# A table of minimum direct gaps for crystals that contain potassium

The table lists the calculated minimum direct gaps of 18 crystals that contain potassium, obtained at the HSEsol level with VASP 6.6.1. The atomic positions and cells came from an earlier relaxation with PBEsol. The column of mean atomic masses derived from the formulas, not from the calculations.

```
crystal    structure  mean atomic mass (u)  minimum direct gap (eV)
KAs4IO6       P6/mmm                 46.81                    4.071
KAl4IO6       P6/mmm                 30.83                    2.801
KCaBi         P4/nmm                 96.05                    1.617
KLaSn2O6      P4/mmm                 51.14                    3.618
KLaZr2O6        Amm2                 45.64                    5.073
KLaHfPbO6      F-43m                 65.97                    4.338
KHfPBr2        P-6m2                 81.67                    1.687
KLiTaNbO6         R3                 41.59                    4.151
K2PtC2         P-3m1                 59.46                    1.540
KNaI2           R-3m                 78.97                    4.726
KTi2BiO6      P4/mmm                 43.98                    3.687
CsKPdF6        F-43m                 43.60                    4.487
KYSO            Pmm2                 44.02                    2.550
K2BiSbF12       Cmmm                 39.81                    5.216
KLaTi2O6      P4/mmm                 36.97                    3.431
K2HfSb2S6        P-3                 62.96                    2.474
KLaTi2O6       Fm-3m                 36.97                    3.195
KTa3O8          Pmmn                 59.16                    4.676
```

In this table, the minimum direct gap and the mean atomic mass showed no clear relation to each other.